Minimum direct gap, ionisation energy, electron affinity and mean nearest-neighbour distance calculated for films with (100) faces

The table below lists the minimum direct gap, ionisation energy, electron affinity and mean nearest-neighbour distance of 8 films with (100) faces. All values were calculated with PBE in CP2K 2026.2.

```json
[
  {"crystal": "Si2Ge2SbN3O2(100)", "crystal structure": "–", "film": "10 Å, Sb at the surface", "minimum direct gap (eV)": 1.0, "ionisation energy (eV)": 4.276, "electron affinity (eV)": 3.25, "mean nearest-neighbour distance (Å)": 1.821},
  {"crystal": "Si2Ge2AsN3O2(100)", "crystal structure": "–", "film": "10 Å, As at the surface", "minimum direct gap (eV)": 1.4, "ionisation energy (eV)": 5.105, "electron affinity (eV)": 3.77, "mean nearest-neighbour distance (Å)": 1.759},
  {"crystal": "HfSnO4(100)", "crystal structure": "Cmmm", "film": "6.7 Å", "minimum direct gap (eV)": 1.6, "ionisation energy (eV)": 7.686, "electron affinity (eV)": 6.13, "mean nearest-neighbour distance (Å)": 2.016},
  {"crystal": "SnO2(100)", "crystal structure": "I-4", "film": "10.0 Å", "minimum direct gap (eV)": 1.8, "ionisation energy (eV)": 7.870, "electron affinity (eV)": 6.05, "mean nearest-neighbour distance (Å)": 1.977},
  {"crystal": "TiO2(100)", "crystal structure": "P4_2/mnm", "film": "9.3 Å", "minimum direct gap (eV)": 2.4, "ionisation energy (eV)": 7.659, "electron affinity (eV)": 5.28, "mean nearest-neighbour distance (Å)": 1.851},
  {"crystal": "HfO2(100)", "crystal structure": "P4_2/nmc", "film": "16.0 Å", "minimum direct gap (eV)": 3.9, "ionisation energy (eV)": 5.714, "electron affinity (eV)": 1.87, "mean nearest-neighbour distance (Å)": 2.035},
  {"crystal": "KAlBrF3(100)", "crystal structure": "–", "film": "7 Å, Br at the surface", "minimum direct gap (eV)": 4.5, "ionisation energy (eV)": 7.111, "electron affinity (eV)": 2.57, "mean nearest-neighbour distance (Å)": 2.000},
  {"crystal": "SrBrF(100)", "crystal structure": "P4/nmm", "film": "4.2 Å", "minimum direct gap (eV)": 4.8, "ionisation energy (eV)": 7.276, "electron affinity (eV)": 2.51, "mean nearest-neighbour distance (Å)": 2.676}
]
```

In most cases, a larger minimum direct gap goes together with a larger mean nearest-neighbour distance. Compare TiO2(100) and HfSnO4(100): the minimum direct gap is larger for TiO2(100) (2.4 eV as opposed to 1.6 eV), yet the mean nearest-neighbour distance of TiO2(100) is smaller, at 1.851 Å against 2.016 Å. At the upper end of the mean nearest-neighbour distance values is SrBrF(100), with 2.676 Å. At the lower end is Si2Ge2AsN3O2(100), with 1.759 Å.